Calculations with PBE in CP2K provided the density and effective hole mass of the 8 crystals of space group I-4 in the table.

```
crystal    density (g/cm³)  hole mass (mₑ)
ScPS4                 2.26            1.69
VBO4                  2.32            2.29
Li2AlInS4             2.70            0.76
Si4GeC5               3.76            0.48
Si4SnC5               4.22            0.49
Si4PbC5               5.38            0.51
Zr2HfGeO8             6.94            1.96
ZrHfGe2O8             7.06            2.61
```

In this set of crystals, the effective hole mass does not follow the density in any clear way. The density ranges from 2.26 g/cm³ for ScPS4 to 7.06 g/cm³ for ZrHfGe2O8. The series Si4GeC5 3.76 g/cm³, Si4SnC5 4.22 g/cm³, Si4PbC5 5.38 g/cm³ differs only in one element, taken from successive periods of the same group. The density increases throughout. PBE commonly overestimates volumes by a small amount, which lowers the calculated densities slightly.